# Point defects in crystals that contain arsenic compared by change in volume per atom and distance to the site's neighbours

We calculated the change in volume per atom and distance to the site's neighbours of 12 point defects in crystals that contain arsenic with r2SCAN, running the calculations in VASP 6.6.1. The table gathers the results.

| crystal | crystal structure | defect | change in volume (%) | mean distance to neighbours (Å) |
|---|---|---|---|---|
| Y4AsClO4 | P2/m | 25% N | 2.9 | 2.2458 |
| Rh2As | antifluorite | 25% Sb | 4.2 | 2.5664 |
| B3AsP2 | Pmm2 | Si-doped, cell of 24 atoms | 3.9 | 2.2102 |
| Ga3AlAs4 | Cm | 25% Se | 3.0 | 2.5339 |
| Ca3AsCl3 | Pm-3m | Se-doped, cell of 28 atoms | 0.6 | 2.8367 |
| In4As3P | P-42m | Sn-doped, +1.6% biaxial strain in the (001) plane, cell of 32 atoms | 1.4 | 2.7734 |
| In4Sb3As | Amm2 | 25% Cd | -1.2 | 2.7585 |
| Al3Ga3SbAs3P2 | P31m | Sn-doped, cell of 36 atoms | 1.8 | 2.6605 |
| AlBAs2 | Cm | Ge-doped, cell of 32 atoms | 3.1 | 2.4738 |
| AlInAs2 | R3m | 12.5% Sn | 3.0 | 2.6742 |
| In7SbAs6 | I-4m2 | 14.3% Sn | 2.0 | 2.7542 |
| In3AsP2 | Pmm2 | Sn-doped, cell of 24 atoms | 2.8 | 2.7606 |

As a rough rule, crystals with a larger distance to the site's neighbours tend to have a smaller change in volume per atom. The trend breaks for Rh2As with 25% Sb and Y4AsClO4 with 25% N: Rh2As with 25% Sb has a larger distance to the site's neighbours (2.5664 Å, against 2.2458 Å for Y4AsClO4 with 25% N), but the change in volume per atom of Rh2As with 25% Sb is larger, at 4.2 % against 2.9 %. Of all the crystals listed, Rh2As with 25% Sb has the largest change in volume per atom and In4Sb3As with 25% Cd the smallest change in volume per atom, with 4.2 % and -1.2 %. The 3 crystals that contain antimony have a mean change in volume per atom of 0.9 %. For the others the mean is 2.8 %.